**Formation energies of crystals that contain vanadium**

Using VASP 6.6.1, I obtained the formation energies of 10 crystals that contain vanadium at the PBE level. These calculated values are listed in the table. I obtained the mean atomic mass from the chemical formula alone, not from the calculations.

```
crystal           formation energy (eV/atom)  mean atomic mass (u)
TaV4Al3 (I4/mcm)                      −0.073                 58.21
TbV2B2 (Fddd)                         −0.139                 56.49
Mg7Nb4V2 (R-3m)                        0.439                 49.51
HfV3N4 (P4/mmm)                       −1.121                 48.42
V3MnP3 (C2/m)                         −0.756                 42.96
HfNbV2O8 (P2)                         −2.712                 41.77
V3Al2NiC (Fd-3m)                      −0.500                 39.64
ZrTi4V2N7 (R3m)                       −1.493                 34.47
Ca3VN3 (Cmcm)                         −1.081                 30.46
VMnO4 (Pmn2_1)                        −2.000                 28.31
```

Of the crystals in the table, Mg7Nb4V2 has the highest formation energy, 0.439 eV/atom, and HfNbV2O8 has the lowest, −2.712 eV/atom. On the whole, the formation energy rises with the mean atomic mass: where the mean atomic mass is higher, the formation energy is mostly higher too. The trend breaks down for HfV3N4 relative to V3Al2NiC. Its mean atomic mass is higher, at 48.42 u against 39.64 u, but its formation energy is lower, at −1.121 eV/atom against −0.500 eV/atom.